This table collects calculated mean nearest-neighbour distance, work function and density of states near the Fermi level for 14 films with (111) faces. All values come from r2SCAN calculations carried out in VASP 6.6.1.

```
crystal        crystal structure                    film  mean nearest-neighbour distance (Å)  work function (eV)  DOS within 0.2 eV of the Fermi level (states/eV per atom)
Pd(111)                      fcc                  17.9 Å                               2.7603                 5.3                                                      2.175
Rb2SbCl6(111)              Fm-3m                  11.7 Å                               2.7353                 5.3                                                      0.393
CoSi2(111)              fluorite                  15.3 Å                               2.2881                 5.2                                                      0.448
HgPt3(111)            Cu3Au type                   6.9 Å                               2.7920                 5.2                                                      1.030
IrSi2(111)              fluorite                   6.6 Å                               2.4052                 5.1                                                      0.476
Mo3Se2O4(111)                  –  8 Å, Se at the surface                               2.2100                 5.1                                                      0.530
Ru(111)                      fcc                   4.4 Å                               2.5036                 5.0                                                      1.279
Ni3Ge(111)            Cu3Au type                   4.1 Å                               2.4399                 4.9                                                      1.413
TaRu3(111)            Cu3Au type                   4.5 Å                               2.5568                 4.7                                                      1.121
TiAl3(111)            Cu3Au type                  11.4 Å                               2.7314                 4.5                                                      0.342
Al2Cu(111)          antifluorite                  16.5 Å                               2.4675                 4.4                                                      0.405
Cr(111)                      bcc                   6.5 Å                               2.2971                 4.3                                                      1.277
Th3Y(111)             Cu3Au type                   8.6 Å                               3.4942                 3.7                                                      1.428
Sr(111)                      bcc                  10.8 Å                               4.0352                 2.4                                                      1.425
```

The work functions of Pd(111) and HgPt3(111), 5.3 eV and 5.2 eV, are nearly equal, whereas their densities of states near the Fermi level, 2.175 states/eV per atom and 1.030 states/eV per atom, are distinctly apart. Sorting the crystals by work function leaves the density of states near the Fermi level without any clear pattern.